Listed here are 11 crystals of space group I-42m with their lattice parameter a, band gap and formation energy. The values were calculated with vdW-DF3-opt2, using Quantum ESPRESSO.

| crystal | a (Å) | band gap (eV) | formation energy (eV/atom) |
|---|---|---|---|
| In2CdSiAs4 | 6.041 | 0.0 | −0.1343 |
| AlAgHg2Se4 | 6.062 | 0.0 | −0.3935 |
| CdCu2SnS4 | 5.581 | 0.0 | −0.5023 |
| BeAg2PbS4 | 5.446 | 0.0 | −0.3966 |
| BeAg2SnS4 | 5.253 | 0.2 | −0.5022 |
| BeAg2GeS4 | 5.057 | 0.6 | −0.4833 |
| Zn2AlAgSe4 | 5.781 | 1.0 | −0.6653 |
| Zn2GaAgS4 | 5.544 | 1.3 | −0.7339 |
| Li2CdSnS4 | 5.660 | 1.7 | −0.9691 |
| HfBeAg2S4 | 5.392 | 1.8 | −0.8507 |
| Mg2GaAgS4 | 5.729 | 2.0 | −1.0824 |

For BeAg2GeS4 0.6 eV, BeAg2SnS4 0.2 eV, BeAg2PbS4 0.0 eV, where one element moves down its group, the band gap diminishes throughout. There is a general tendency for the formation energy to be lower in crystals with a larger band gap. The tendency does not hold for BeAg2GeS4 and CdCu2SnS4. With a band gap of 0.6 eV, BeAg2GeS4 exceeds CdCu2SnS4 (0.0 eV), while its formation energy of −0.4833 eV/atom is higher than the −0.5023 eV/atom of CdCu2SnS4.

Such calculations leave open whether each of these crystals can be made, and some of them exist only on paper.